The following table holds elastic constant C33, elastic constant C13 and elastic constant C44 of 21 crystals of space group R-3m that contain germanium, as computed with PET-OMat-S in UPET.

```
crystal,C33 (GPa),C13 (GPa),C44 (GPa)
SiGe5N8,548.78,48.9,152.39
GeC,371.65,-21.4,104.55
TaVGe2,170.46,128.7,91.69
HfNbGe2,168.07,124.7,91.30
VGeN2,234.46,39.4,90.11
Be2GaCo4Ge,360.92,118.5,88.89
GeSn5N8,366.07,61.9,85.18
HfTiGe2,121.13,95.7,71.85
CrFeCo4Ge2,346.45,100.3,65.37
CoRuSi2Ge2,199.49,127.3,54.70
Ge5Se4S,77.45,37.1,50.19
CoPdSi2Ge2,160.33,86.2,45.63
Hf5GeN8,313.29,128.1,42.47
SiGe4,137.78,22.5,41.53
Ge2Pb3Te5,64.04,34.6,37.78
CoNiGe4,161.97,103.6,37.41
CoPtSi2Ge2,169.14,111.0,33.91
GeBi2Te2Se2,63.44,39.4,23.56
Li4InAgGe2,90.27,17.6,12.95
Al8Ge5B,105.90,42.4,10.95
CuPdGe4,98.88,67.6,7.90
```

The table shows the elastic constant C33 mostly following the elastic constant C44: higher elastic constant C44, higher elastic constant C33. Not every pair follows the pattern. For Ge5Se4S and CoPtSi2Ge2, the elastic constants C44 are 50.19 GPa and 33.91 GPa, so Ge5Se4S has the higher elastic constant C44, yet the elastic constants C33 are 77.45 GPa and 169.14 GPa, and the elastic constant C33 of Ge5Se4S is the lower one. Among these crystals, 4 contain nitrogen. Their elastic constant C44 averages 92.54 GPa, while the rest average 51.19 GPa. Among these crystals, SiGe5N8 shows the highest elastic constant C44 (152.39 GPa), while CuPdGe4 shows the lowest (7.90 GPa).